PET-OMat-S calculations in UPET 0.3.1 give the formation energy, mean nearest-neighbour distance and density shown below for 12 crystals that contain copper.

```
crystal      structure  formation energy (eV/atom)  mean nearest-neighbour distance (Å)  density (g/cm³)
Ni3Cu4            C2/m                       0.021                                 2.49              9.1
Ni2CuAu3Sn2       Amm2                      -0.009                                 2.62             12.2
Al2Cu5Pt          R-3m                      -0.272                                 2.50              9.1
Cu3SbSe4         I-42m                      -0.184                                 2.45              5.6
CoCu4Ag2Rh      P4/nmm                       0.213                                 2.62              9.7
NaCu4SeS3         P3m1                      -0.363                                 2.35              4.7
Cu5Pt2            R-3m                      -0.078                                 2.59             12.8
MgAl2Cu           Cmcm                      -0.181                                 2.54              3.6
Ta2Cu3          P4/nmm                       0.082                                 2.62             12.7
CuAg2Rh           Cmmm                       0.198                                 2.75             10.3
TaCu3Se3S          R3m                      -0.549                                 2.38              5.9
InCu6Sn           Pmm2                       0.252                                 2.57              8.3
```

With 2.75 Å, CuAg2Rh tops the table in mean nearest-neighbour distance. At the bottom is NaCu4SeS3, with 2.35 Å. A higher formation energy mostly goes with a larger mean nearest-neighbour distance. Compared with Ni2CuAu3Sn2, InCu6Sn has a higher formation energy (0.252 eV/atom, -0.009 eV/atom) and still a smaller mean nearest-neighbour distance (2.57 Å, 2.62 Å). Compared with Cu5Pt2, Ni3Cu4 too has a higher formation energy (0.021 eV/atom to -0.078 eV/atom) and yet a smaller mean nearest-neighbour distance (2.49 Å to 2.59 Å).